Distance to the site's neighbours, change in volume per atom and gap between filled and empty levels of potassium-doped crystals

We start from a table of 14 potassium-doped crystals. The columns give the distance to the site's neighbours, change in volume per atom and gap between filled and empty levels, which were obtained from PBEsol calculations run in Quantum ESPRESSO.

```
crystal     crystal structure                     defect  mean distance to neighbours (Å)  change in volume (%)  gap between filled and empty levels (eV)
Na4LiF5                  R-3m  K-doped, cell of 30 atoms                            2.472                  3.51                                     6.288
TlPF6                    R-3m  K-doped, cell of 32 atoms                            3.050                 -1.59                                     6.069
NaF                 rock salt  K-doped, cell of 32 atoms                            2.477                  3.41                                     6.054
NaAsF6                    R-3  K-doped, cell of 32 atoms                            2.578                  4.00                                     4.999
Cs2NaLaCl6              Fm-3m  K-doped, cell of 40 atoms                            2.831                  3.49                                     4.992
Li2O             antifluorite  K-doped, cell of 48 atoms                            2.332                  6.20                                     4.918
RbH                 rock salt  K-doped, cell of 54 atoms                            2.890                 -0.65                                     2.708
CsRb3H4                 Pm-3m  K-doped, cell of 32 atoms                            2.851                 -2.55                                     2.387
Rb2PdCl6                Fm-3m  K-doped, cell of 36 atoms                            3.447                 -0.81                                     1.149
AgAuF4                 I4/mcm  K-doped, cell of 24 atoms                            2.650                  3.88                                     1.025
Ba2ZrHfO6               Fm-3m  K-doped, cell of 40 atoms                            2.998                 -0.12                                     0.000
TiO2                 I4_1/amd  K-doped, cell of 30 atoms                            2.563                 10.59                                     0.000
Ba2TaBiO6                 R-3  K-doped, cell of 30 atoms                            2.987                 -1.49                                     0.000
Ba4Nb2O9               P6_3/m  K-doped, cell of 30 atoms                            2.600                 -0.62                                     0.000
```

The change in volume per atom ranges from -2.55 % for K-doped CsRb3H4 up to 10.59 % for K-doped TiO2. As a rule, a larger distance to the site's neighbours tends to come with a smaller change in volume per atom in this table, though not in every case. An exception appears with K-doped Rb2PdCl6 and K-doped CsRb3H4. Although K-doped Rb2PdCl6 has the larger distance to the site's neighbours (3.447 Å against 2.851 Å), its change in volume per atom of -0.81 % is larger than the -2.55 % of K-doped CsRb3H4. The 3 crystals that contain rubidium have a mean change in volume per atom of -1.34 %. For the others, the mean is 2.84 %. K-doped TiO2 and K-doped Ba4Nb2O9 are close in distance to the site's neighbours (2.563 Å and 2.600 Å) and still differ clearly in change in volume per atom (10.59 % and -0.62 %).